For 6 crystals that contain niobium, the table gives the minimum optical phonon frequency, electronic permittivity, maximum zone-centre phonon frequency without LO shift and band gap. These values come from calculations with r2SCAN+D3(BJ)-ATM, carried out in the unnamed code.

\begin{tabular}{lrrrr}
\hline
crystal & min. optical phonon at Γ (cm⁻¹) & electronic relative permittivity & max. phonon at Γ, no LO shift (cm⁻¹) & band gap (eV) \\
\hline
Sr2LaNbO6 (Fm-3m) & -211.72 & 4.233 & 850 & 3.64 \\
Sr2ScNbO6 (Fm-3m) & -153.55 & 4.486 & 868 & 3.29 \\
K2TaNbO6 (Fm-3m) & -127.72 & 5.296 & 919 & 2.26 \\
KNbO3 (P4mm) & -121.06 & 5.127 & 610 & 2.01 \\
LiNbO2 (P6\_3/mmc) & 74.07 & 8.264 & 721 & 1.85 \\
Nb2O5 (C2/m) & 124.50 & 4.735 & 830 & 2.72 \\
\hline
\end{tabular}

The largest band gap in the table belongs to Sr2LaNbO6, at 3.64 eV, and the smallest to LiNbO2, at 1.85 eV. As a rule, though not a strict one, the crystals with a higher electronic permittivity are those with a smaller band gap. K2TaNbO6 does not fit this tendency: its electronic permittivity is higher than that of KNbO3 (5.296 against 5.127), yet its band gap is larger (2.26 eV against 2.01 eV). If we look down the frequency column and find a negative number, we should take it as an imaginary frequency. That is the sign that the structure would not remain stable in this arrangement. These results say nothing about whether every crystal here can be made, and some of them exist only on paper.